The unnamed code was used with r2SCAN to calculate band gap and ionisation energy. The calculations cover 11 films that contain tellurium. The table below gives the results. The structures used here come from a prior relaxation with PBEsol.

```json
[
  {"crystal": "GeTe2O6(010)", "crystal structure": "P2_1/c", "film": "6.9 Å", "band gap (eV)": 3.04, "ionisation energy (eV)": 6.89},
  {"crystal": "ZnBe2CdTe3Se(010)", "crystal structure": "Cm", "film": "6.2 Å", "band gap (eV)": 1.94, "ionisation energy (eV)": 5.75},
  {"crystal": "Zn5Te2S3(100)", "crystal structure": "C2", "film": "8.9 Å", "band gap (eV)": 1.68, "ionisation energy (eV)": 5.63},
  {"crystal": "ZnHgTeSe(11-20)", "crystal structure": "R3m", "film": "8.6 Å", "band gap (eV)": 1.26, "ionisation energy (eV)": 5.51},
  {"crystal": "CdTe(110)", "crystal structure": "zinc blende", "film": "6.9 Å", "band gap (eV)": 1.96, "ionisation energy (eV)": 5.46},
  {"crystal": "AlAuTe2(11-20)", "crystal structure": "P3m1", "film": "8.8 Å", "band gap (eV)": 1.37, "ionisation energy (eV)": 5.41},
  {"crystal": "ZnHg4Te4Se(11-20)", "crystal structure": "R3m", "film": "9.0 Å", "band gap (eV)": 1.03, "ionisation energy (eV)": 5.21},
  {"crystal": "Sn3Te2S(10-10)", "crystal structure": "P-3m1", "film": "7.5 Å", "band gap (eV)": 0.67, "ionisation energy (eV)": 5.06},
  {"crystal": "LiTa2AgTe6(010)", "crystal structure": "C2/m", "film": "7.3 Å", "band gap (eV)": 0.17, "ionisation energy (eV)": 5.04},
  {"crystal": "Sn2Pb3Te4Se(100)", "crystal structure": "I4mm", "film": "4.5 Å", "band gap (eV)": 1.17, "ionisation energy (eV)": 4.72},
  {"crystal": "Pb3TeSeS(11-20)", "crystal structure": "P3m1", "film": "10.9 Å", "band gap (eV)": 0.81, "ionisation energy (eV)": 4.67}
]
```

Sorting by band gap gives a rough picture of the ionisation energy. Crystals with a larger band gap mostly also have a higher ionisation energy. The tendency does not hold for every pair. For CdTe(110), the band gap is larger than for Zn5Te2S3(100) (1.96 eV and 1.68 eV), but the ionisation energy is lower (5.46 eV and 5.63 eV). The comparison of Sn2Pb3Te4Se(100) with Sn3Te2S(10-10) gives another exception. Sn2Pb3Te4Se(100) reaches the larger band gap of the two, with 1.17 eV for Sn2Pb3Te4Se(100) and 0.67 eV for Sn3Te2S(10-10). For ionisation energy, the value of Sn2Pb3Te4Se(100) is lower, with 4.72 eV for Sn2Pb3Te4Se(100) and 5.06 eV for Sn3Te2S(10-10). The band gap ranges from 0.17 eV for LiTa2AgTe6(010) to 3.04 eV for GeTe2O6(010).